Calculated density, mean nearest-neighbour distance and lattice parameter b of crystals of space group Fmm2 that contain selenium

The table below collects the calculated density, mean nearest-neighbour distance and lattice parameter b of 11 crystals of space group Fmm2 that contain selenium, obtained with PBEsol in the unnamed plane-wave code. Mean atomic masses are taken from the formula rather than from the calculations.

```
crystal         mean atomic mass (u)  density (g/cm³)  mean nearest-neighbour distance (Å)  b (Å)
Ga2Tl2TeSe3                      114              7.2                                 2.67  11.54
Ga2In2Te3Se                      104              6.2                                 2.73  11.53
Ga2In2TeSe3                       92              5.9                                 2.65  11.43
Pb2Se3S                          114              7.5                                 2.58   8.91
Sn2Se3S                           84              5.8                                 2.56   8.84
Sc2Ag2TeSe3                       84              5.0                                 2.60   8.73
Pb2SeS3                           98              6.9                                 2.45   8.71
Na4Ag3AuTe2Se2                    85              6.2                                 2.87   8.69
Na4AgAu3Te2Se2                   100              7.3                                 2.88   8.68
Si2Se3S                           54              4.6                                 2.43   8.29
Zr2HfSnSe2O6                      61              6.6                                 2.10   7.56
```

In general, a larger lattice parameter b goes together with a higher mean atomic mass, though not in every case. An exception appears with Sn2Se3S and Na4AgAu3Te2Se2. Although Sn2Se3S has the larger lattice parameter b (8.84 Å against 8.68 Å), its mean atomic mass of 84 u is lower than the 100 u of Na4AgAu3Te2Se2.

Splitting the table, the 3 crystals that contain gallium average 11.50 Å in lattice parameter b, and the rest 8.55 Å. For Pb2Se3S and Sn2Se3S, the lattice parameter b is close (8.91 Å and 8.84 Å), whereas the mean atomic mass is not (114 u and 84 u).